The table lists maximum shift of a host atom, defect formation energy and outward shift of the neighbours for 8 tellurium vacancies in crystals that contain tellurium. I calculated all values with PET-OMAD-S in UPET.

| crystal | crystal structure | defect | max. shift of a host atom (Å) | defect formation energy (eV) | mean outward shift of neighbours (Å) |
|---|---|---|---|---|---|
| ScInSb2Te6 | – | Te vacancy (site 6 of 6), sheet, cell of 19 atoms | 0.2 | 1.178 | -0.1 |
| CdPb5Te6 | C2/m | Te vacancy (next to 6 Pb), cell of 23 atoms | 0.2 | 1.783 | -0.1 |
| GeBiSbTe4 | – | Te vacancy (next to 3 Bi and 3 Ge), sheet, cell of 27 atoms | 0.2 | 1.437 | -0.1 |
| MgZnCdTe3 | P3m1 | Te vacancy (next to 4 Mg), cell of 47 atoms | 0.6 | 3.281 | -0.4 |
| AgInTe2 | R3m | Te vacancy (next to 1 Ag and 3 In), cell of 27 atoms | 0.6 | 2.120 | -0.3 |
| MgCdHgTe3 | Imm2 | Te vacancy (next to 2 Cd and 2 Mg), cell of 29 atoms | 0.9 | 2.620 | -0.2 |
| Ge3SnTe4 | Cm | Te vacancy (site 3 of 4), cell of 31 atoms | 3.2 | 1.560 | -0.7 |
| Ge2TeS | Cm | Te vacancy (site 2 of 2), cell of 31 atoms | 3.3 | 1.302 | -0.7 |

- 3 crystals contain germanium. Their outward shift of the neighbours averages -0.5 Å, against -0.2 Å for the remaining ones.
- Crystals with a larger maximum shift of a host atom mostly have a smaller outward shift of the neighbours.
- Compare the Te vacancy in MgCdHgTe3 and the Te vacancy in MgZnCdTe3. The maximum shift of a host atom of the Te vacancy in MgCdHgTe3 is larger (0.9 Å against 0.6 Å), but its outward shift of the neighbours, -0.2 Å, is larger than that of the Te vacancy in MgZnCdTe3, -0.4 Å.

Defect energies are for neutral defects, with atoms exchanged with the pure elements.